Here we have 10 crystals of space group Cm that contain oxygen. Their band gap and effective electron mass were computed with GLLB-SC, using GPAW. The crystal structures had been relaxed beforehand, using PBE. The mean atomic mass simply comes from the formula and is not an output of the calculations.

| crystal | band gap (eV) | mean atomic mass (u) | electron mass (mₑ) |
|---|---|---|---|
| SrZrO3 | 6.80 | 45.4 | 1.082 |
| Sc2AlGaO6 | 6.50 | 28.3 | 0.486 |
| SiGeN2O | 5.59 | 28.9 | 0.461 |
| Zr2HfTiO8 | 5.19 | 44.7 | 1.556 |
| ScAlGa2O6 | 5.08 | 30.7 | 0.395 |
| AlGa3O6 | 4.86 | 33.2 | 0.323 |
| MgZnO2 | 4.15 | 30.4 | 0.349 |
| HfTi3O8 | 4.02 | 37.5 | 0.909 |
| Ga3InO6 | 3.76 | 42.0 | 0.271 |
| Zn3CdO4 | 1.66 | 46.6 | 0.197 |

The effective electron mass and the band gap tend to go up together: where the effective electron mass is larger, the band gap is mostly larger as well. Look at HfTi3O8 and ScAlGa2O6 to see that the rule is not strict: HfTi3O8 has a larger effective electron mass (0.909 mₑ against 0.395 mₑ), but a smaller band gap (4.02 eV against 5.08 eV). Looking at the effective electron mass, Zr2HfTiO8 sits at the top with 1.556 mₑ, while Zn3CdO4 is at the bottom with 0.197 mₑ.